For 8 crystals of space group C222 we tabulate the band gaps. These are computed results, obtained with rSCAN using VASP 6.6.1. We take the structures as relaxed with PBE, a separate method from the one behind the tabulated values. Bear in mind that the mean atomic mass is a property of the formula alone and not an output of the calculations.

```json
[
  {"crystal": "MgZn3Cd2O6", "mean atomic mass (u)": 45, "band gap (eV)": 0.9},
  {"crystal": "Al6Sb4AsP", "mean atomic mass (u)": 63, "band gap (eV)": 1.2},
  {"crystal": "HfSi2O6", "mean atomic mass (u)": 37, "band gap (eV)": 5.4},
  {"crystal": "Hf2GeO6", "mean atomic mass (u)": 58, "band gap (eV)": 4.8},
  {"crystal": "In8CuAu", "mean atomic mass (u)": 118, "band gap (eV)": 0.0},
  {"crystal": "W2MoSi6", "mean atomic mass (u)": 70, "band gap (eV)": 0.0},
  {"crystal": "HfTi2SnS8", "mean atomic mass (u)": 54, "band gap (eV)": 0.5},
  {"crystal": "Sn2CO6", "mean atomic mass (u)": 38, "band gap (eV)": 2.0}
]
```

Of the crystals in the table, 4 contain oxygen. Their band gap averages 3.3 eV, against 0.4 eV for the others. There is a tendency, rather than a strict rule, for a higher mean atomic mass to accompany a smaller band gap. One case running against this is Al6Sb4AsP, whose mean atomic mass (63 u) exceeds that of HfTi2SnS8 (54 u) while its band gap (1.2 eV) is larger than that of HfTi2SnS8 (0.5 eV). The tendency fails too for Hf2GeO6 relative to MgZn3Cd2O6. The mean atomic mass of Hf2GeO6 is higher (58 u and 45 u respectively), but its band gap is larger (4.8 eV and 0.9 eV respectively).